Each row is one of 6 crystals that contain zinc. The columns give the bulk modulus, longitudinal speed of sound, density and mean nearest-neighbour distance. These are calculated values (r2SCAN+D4, the unnamed code).

| crystal | structure | bulk modulus (GPa) | longitudinal speed of sound (km/s) | density (g/cm³) | mean nearest-neighbour distance (Å) |
|---|---|---|---|---|---|
| MgZnCd2S4 | Pm | 65 | 4.794 | 4.005 | 2.4108 |
| Mg3Zn2CdSe6 | P31m | 56 | 4.342 | 4.340 | 2.5014 |
| ZnF2 | Pbcn | 112 | 5.594 | 5.088 | 1.9876 |
| MgZn3Cd2O6 | P31m | 130 | 5.465 | 5.739 | 1.9863 |
| Zn2AlGa2InO8 | C2/m | 188 | 7.079 | 6.047 | 1.9614 |
| ZnCdO2 | P3m1 | 123 | 4.939 | 6.319 | 2.0097 |

Crystals with a larger mean nearest-neighbour distance tend to have a lower longitudinal speed of sound. The trend is not strict. For ZnF2 the mean nearest-neighbour distance is 1.9876 Å, for MgZn3Cd2O6 it is 1.9863 Å. So ZnF2 has the larger mean nearest-neighbour distance. But the longitudinal speed of sound of ZnF2 (5.594 km/s) is higher than that of MgZn3Cd2O6 (5.465 km/s). Split the table into two groups. The 3 crystals that contain magnesium have a mean longitudinal speed of sound of 4.867 km/s. The rest have a mean of 5.871 km/s.